### Crystals of space group P3m1: Debye temperature and mean nearest-neighbour distance from calculations

For 10 crystals of space group P3m1 we calculated the Debye temperature and mean nearest-neighbour distance with SevenNet-l3i5 in SevenNet, and the table collects the results. These results say nothing about whether every crystal here can be made. Some are known only on paper.

| crystal | elastic Debye temperature (K) | mean nearest-neighbour distance (Å) |
|---|---|---|
| HfSi7C8 | 653 | 1.91 |
| TaSiC2 | 425 | 1.96 |
| ScIn3N4 | 374 | 2.15 |
| La2LuYO6 | 252 | 2.32 |
| Y2Sc3InN6 | 615 | 2.33 |
| Si11Ge | 518 | 2.37 |
| GaInP2 | 326 | 2.44 |
| Al3CuAg | 239 | 2.55 |
| In2TlP3 | 266 | 2.58 |
| Sr4Li4Al3Sn | 232 | 3.11 |

Roughly speaking, the crystals with the larger mean nearest-neighbour distance are the ones with the lower Debye temperature, though there are exceptions. Not every pair fits. For Y2Sc3InN6 the mean nearest-neighbour distance is 2.33 Å and for TaSiC2 it is 1.96 Å, so Y2Sc3InN6 is ahead there. Its Debye temperature, however, is higher: 615 K for Y2Sc3InN6, 425 K for TaSiC2. Of all the crystals here, Sr4Li4Al3Sn has the largest mean nearest-neighbour distance, at 3.11 Å, and HfSi7C8 has the smallest, at 1.91 Å.